Below are 10 crystals that contain carbon. For each, the band gap, volume per atom and density are given. The values come from r2SCAN+D3(BJ) calculations in the unnamed plane-wave code.

| crystal | structure | band gap (eV) | volume per atom (Å³) | density (g/cm³) |
|---|---|---|---|---|
| SiH9C3Cl | P2_1/m | 6.473 | 10.84 | 1.188 |
| GeH9C3Cl | P2_1/m | 6.013 | 11.01 | 1.650 |
| H6SeC8 | P2_1 | 2.607 | 10.75 | 1.865 |
| SnH9C3Cl | P2_1/m | 5.192 | 11.56 | 2.045 |
| TeH4C9N2 | C2/m | 0.000 | 10.86 | 2.559 |
| PbH9C3Cl | P2_1/m | 4.110 | 11.68 | 2.922 |
| RuC3Br2O3 | C2/m | 2.591 | 19.29 | 3.299 |
| Se2C | C222_1 | 0.975 | 20.46 | 4.597 |
| La3Ti3Al2C2 | P4mm | 0.000 | 19.77 | 5.362 |
| NbC2 | P6/mmm | 0.000 | 8.95 | 7.233 |

- The band gap decreases step by step in SiH9C3Cl 6.473 eV, GeH9C3Cl 6.013 eV, SnH9C3Cl 5.192 eV, PbH9C3Cl 4.110 eV. Only one element changes, down the group.
- As a rule, the density is lower where the band gap is larger. The rule is not strict.
- An exception: RuC3Br2O3 has a larger band gap than TeH4C9N2 (2.591 eV against 0.000 eV). Its density is higher all the same (3.299 g/cm³ against 2.559 g/cm³).
- Of the crystals listed, 4 contain chlorine. Mean band gap: 5.447 eV. Mean for the remainder: 1.029 eV.